**Computed band gaps for a set of crystals of space group Cc**

This section reports the band gaps of 7 crystals of space group Cc. The values were calculated with VASP, using LDA. These calculations start from structures relaxed with a different method, PBEsol. The column of mean atomic mass is given for reference and follows from the formula alone.

| crystal | band gap (eV) | mean atomic mass (u) |
|---|---|---|
| Cu2GeSe3 | 0.00 | 72.77 |
| SiC | 0.00 | 20.05 |
| BaAsBr | 0.00 | 97.39 |
| SiGeAs2O | 0.67 | 53.31 |
| InAuS3 | 1.16 | 81.59 |
| Cd4SiS6 | 1.32 | 60.92 |
| SiGe5N8 | 2.72 | 35.95 |

When the band gap is compared with the mean atomic mass across the table, no systematic trend emerges.